**A table of density of states near the Fermi level and volume per atom for crystals that contain boron**

Here, 18 crystals that contain boron are listed with their density of states near the Fermi level and volume per atom. Each value was computed with PBE+D3(BJ) in GPAW.

```
crystal   structure  DOS within 0.2 eV of the Fermi level (states/eV per atom)  volume per atom (Å³)
Ba3B       P6_3/mcm                                                      1.434                46.473
AlBAs2        P-3m1                                                      0.339                17.438
BPTe4          I222                                                      0.287                27.740
InB3P2N2       P3m1                                                      0.285                12.601
B2TeS2        P-3m1                                                      0.284                15.874
AuBSe2         P3m1                                                      0.262                19.052
B3SbN4         Pmm2                                                      0.235                12.834
LiHgB2C2      P-3m1                                                      0.234                10.233
AlB3P2N2       P3m1                                                      0.229                11.337
B2SbN          Cmm2                                                      0.227                14.802
FeB3N4        P-6m2                                                      0.176                10.155
ScB3N4         Pmm2                                                      0.136                 9.903
InB3N4         Pmm2                                                      0.123                11.046
AlB3SbN3       P3m1                                                      0.109                 9.544
AlB3AsN3       P3m1                                                      0.107                 8.700
AlB3PN3        P3m1                                                      0.094                 8.248
InB3N4        P-6m2                                                      0.084                12.090
BP             Fmm2                                                      0.036                15.801
```

The density of states near the Fermi level and the volume per atom seem to rise together. There may be exceptions to this. Comparing LiHgB2C2 and BP shows an exception. The density of states near the Fermi level is higher for LiHgB2C2 (0.234 states/eV per atom) than for BP (0.036 states/eV per atom). The volume per atom, however, is smaller for LiHgB2C2 (10.233 Å³) than for BP (15.801 Å³). In the series AlB3PN3 0.094 states/eV per atom, AlB3AsN3 0.107 states/eV per atom, AlB3SbN3 0.109 states/eV per atom, one element is replaced by the next one down its group. Each step increases the density of states near the Fermi level.